For 15 crystals of three elements, the densities of states near the Fermi level were calculated with PBEsol in FLEUR MaX-R8.1. The values are given below. The calculations used structures previously relaxed with r2SCAN. The mean atomic mass is not a calculated result. It follows from the formula.

| crystal | structure | mean atomic mass (u) | DOS within 0.2 eV of the Fermi level (states/eV per atom) |
|---|---|---|---|
| Mo2AlN | P6_3/mmc | 58.2 | 0.755 |
| La3GaO | Pm-3m | 100.5 | 0.644 |
| V2AlC | P6_3/mmc | 35.2 | 0.558 |
| TiNiGe2 | Pmn2_1 | 63.0 | 0.469 |
| Al3Ni2Rh | P4/mmm | 50.2 | 0.390 |
| BaZrAl8 | C2/m | 44.4 | 0.386 |
| Al4CuPt | I422 | 61.1 | 0.379 |
| TaCrN | P4/nmm | 82.3 | 0.358 |
| Cd6Sb3As | R-3m | 111.5 | 0.356 |
| LaGa2Pt3 | P6/mmm | 143.9 | 0.351 |
| TiPdSi2 | P2_1/m | 52.6 | 0.340 |
| ZrNbC2 | Pmmn | 52.0 | 0.325 |
| NaSn2As2 | R-3m | 82.1 | 0.316 |
| Ti3WC4 | I4/mmm | 46.9 | 0.297 |
| CuAg2Sn | Pmn2_1 | 99.5 | 0.274 |

No tendency linking the mean atomic mass to the density of states near the Fermi level can be made out from these values. TaCrN and LaGa2Pt3 have nearly the same density of states near the Fermi level (0.358 states/eV per atom and 0.351 states/eV per atom) but clearly different mean atomic masses (82.3 u and 143.9 u). Density of states near the Fermi level: maximum for Mo2AlN (0.755 states/eV per atom), minimum for CuAg2Sn (0.274 states/eV per atom).